Values of density and volume per atom were computed with AM05 in Quantum ESPRESSO for 13 crystals that contain ruthenium. They are listed below. Unlike the other columns, the mean atomic mass is not calculated but taken from the formula.

| crystal | structure | density (g/cm³) | mean atomic mass (u) | volume per atom (Å³) |
|---|---|---|---|---|
| RuSi | zinc blende | 5.9 | 65 | 18.16 |
| VRuSb | half-Heusler | 8.6 | 91 | 17.70 |
| RuAs2 | Pnnm | 8.4 | 84 | 16.55 |
| TaNbRu2 | P4/mmm | 12.8 | 119 | 15.49 |
| NbRuMo2 | P4/mmm | 10.5 | 96 | 15.31 |
| Zr2RuN | P6_3/mmc | 8.4 | 74 | 14.74 |
| TiNbRu2 | P4/mmm | 9.7 | 86 | 14.70 |
| AlRu3 | Pm-3n | 10.0 | 83 | 13.66 |
| AlRu | CsCl type | 8.1 | 64 | 13.16 |
| Al3CoRu2 | P-3m1 | 7.5 | 57 | 12.57 |
| Al3Co2Ru | P-3m1 | 7.0 | 50 | 11.89 |
| CoRuSi2 | P4/mmm | 7.9 | 54 | 11.33 |
| NbRuN2 | P-6m2 | 9.0 | 55 | 10.26 |

The density ranges from 5.9 g/cm³ for RuSi to 12.8 g/cm³ for TaNbRu2. Crystals with a higher mean atomic mass mostly also have a higher density. RuSi has a higher mean atomic mass than CoRuSi2 (65 u against 54 u), but its density is lower (5.9 g/cm³ against 7.9 g/cm³). The lower density of RuSi compared with CoRuSi2 follows from the room its atoms occupy, 18.16 Å³ per atom against 11.33 Å³. This outweighs their higher mean mass. VRuSb and AlRu3 also deviate from the trend: VRuSb has the higher mean atomic mass (91 u against 83 u), but its density is lower (8.6 g/cm³ against 10.0 g/cm³). Density is mean atomic mass over volume per atom. The atoms of VRuSb are heavier than those of AlRu3, but the volume per atom of VRuSb (17.70 Å³ against 13.66 Å³) is larger by a greater factor, so VRuSb is less dense.